Crystals that contain arsenic compared by formation energy, entropy at 298 K, elastic constant C13 and linear thermal expansion coefficient at 300 K

For 8 crystals that contain arsenic we computed the formation energy, entropy at 298 K, elastic constant C13 and linear thermal expansion coefficient at 300 K at the PET-OMAD-S level in UPET. The results are given in the following table.

```
crystal,structure,formation energy (eV/atom),entropy at 298 K (J/(K·mol of atoms)),C13 (GPa),linear thermal expansion at 300 K (×10⁻⁶/K)
Al3As2P,P3m1,-0.47,26.22,39,4
NbAs,I4_1md,-0.74,28.64,111,8
BaPdAs,P-6m2,-0.91,44.98,35,17
AlIn2Sb2As,I-4m2,-0.12,38.91,38,7
SrZn2As2,P-3m1,-0.66,37.75,33,16
Al3As2N,I-4m2,-0.50,23.16,72,8
BaLiAs,P6_3/mmc,-0.98,37.76,24,16
Al2GaAs3,P3m1,-0.39,30.19,34,4
```

Crystals with a larger linear thermal expansion coefficient at 300 K tend to have a lower formation energy, though not in every case. One exception is AlIn2Sb2As compared with Al3As2P: AlIn2Sb2As has the larger linear thermal expansion coefficient at 300 K of the two (7 ×10⁻⁶/K against 4 ×10⁻⁶/K), yet its formation energy is higher (−0.12 eV/atom against −0.47 eV/atom). The highest formation energy in the table belongs to AlIn2Sb2As (−0.12 eV/atom), and the lowest to BaLiAs (−0.98 eV/atom).